Calculated mean nearest-neighbour distance, minimum optical phonon frequency and maximum zone-centre phonon frequency without LO shift are given below for 7 crystals with the fluorite structure. All values were obtained with PW91 using GPAW.

\begin{tabular}{lrrr}
\hline
crystal & mean nearest-neighbour distance (Å) & min. optical phonon at Γ (cm⁻¹) & max. phonon at Γ, no LO shift (cm⁻¹) \\
\hline
MgF2 & 2.16 & 233.0 & 386.84 \\
CoSi2 & 2.33 & 320.2 & 326.60 \\
NiSi2 & 2.36 & 291.3 & 308.33 \\
CaF2 & 2.38 & 234.8 & 306.57 \\
HgF2 & 2.44 & 175.4 & 231.07 \\
PbF2 & 2.59 & 91.6 & 239.37 \\
BaF2 & 2.71 & 170.9 & 236.24 \\
\hline
\end{tabular}

The largest mean nearest-neighbour distance here belongs to BaF2 (2.71 Å), and the smallest to MgF2 (2.16 Å). Crystals with a larger mean nearest-neighbour distance generally have a lower maximum zone-centre phonon frequency without LO shift, though not without exception. Compare PbF2 and HgF2: the mean nearest-neighbour distance is larger for PbF2 (2.59 Å as opposed to 2.44 Å), yet the maximum zone-centre phonon frequency without LO shift of PbF2 is higher, at 239.37 cm⁻¹ against 231.07 cm⁻¹.